## Crystals of four elements: computed volume per atom, band gap and formation energy

The calculations covered 10 crystals of four elements. They were done in Quantum ESPRESSO with PBE. The table records the volume per atom, band gap and formation energy for each. Volumes from PBE are usually slightly above measured ones, which makes densities slightly low.

| crystal | structure | volume per atom (Å³) | band gap (eV) | formation energy (eV/atom) |
|---|---|---|---|---|
| CdSnTeSe | P4/mmm | 28.2 | 0.000 | −0.360 |
| Be2Cd2TeSe3 | Pmm2 | 24.4 | 0.802 | −0.544 |
| Ga3In2As3N2 | Imm2 | 20.2 | 0.000 | −0.046 |
| Ti2V2PdSi3 | Pm | 14.8 | 0.000 | −0.460 |
| AuSn2PO6 | Pmm2 | 13.4 | 0.249 | −0.942 |
| TiAlCoCu | Pmmm | 13.1 | 0.000 | −0.313 |
| YSc2InN4 | R3m | 12.7 | 0.785 | −1.274 |
| Nb6SiC2N3 | Amm2 | 12.2 | 0.000 | −0.519 |
| Sr2TaAlO6 | Fm-3m | 12.1 | 3.663 | −3.057 |
| LiNb2HO6 | R3 | 10.0 | 3.064 | −2.148 |

The mean band gap was 2.325 eV for the 3 crystals that contain oxygen. It was 0.227 eV for all other crystals. A larger band gap generally went with a lower formation energy. This was a tendency, not a strict rule. An exception appeared with Be2Cd2TeSe3. Its band gap of 0.802 eV exceeded the 0.249 eV of AuSn2PO6. Its formation energy of −0.544 eV/atom was nonetheless higher than that of AuSn2PO6, which was −0.942 eV/atom.